### Debye temperature and static permittivity for a set of crystals that contain calcium

Below are the Debye temperature and static permittivity of 8 crystals that contain calcium. All values were calculated with PBEsol, using the unnamed code.

| crystal | structure | elastic Debye temperature (K) | static relative permittivity |
|---|---|---|---|
| CaMg5Se6 | Cm | 212.1 | 7 |
| CaMgGaAgSe4 | I-4 | 162.5 | 9 |
| Ca2CdSe2F2 | P-4m2 | 307.0 | 13 |
| Ca3MgSe4 | Imm2 | 204.8 | 9 |
| CaIn2Te4 | I-4 | 109.2 | 15 |
| CaSeO4 | Cmcm | 377.4 | 8 |
| CaIn2O4 | spinel | 367.0 | 10 |
| CaPb3F8 | Pm-3m | 261.3 | 21 |

In this table, the static permittivity and the Debye temperature show no clear relation. Highest value of static permittivity: CaPb3F8, 21. Lowest value: CaMg5Se6, 7.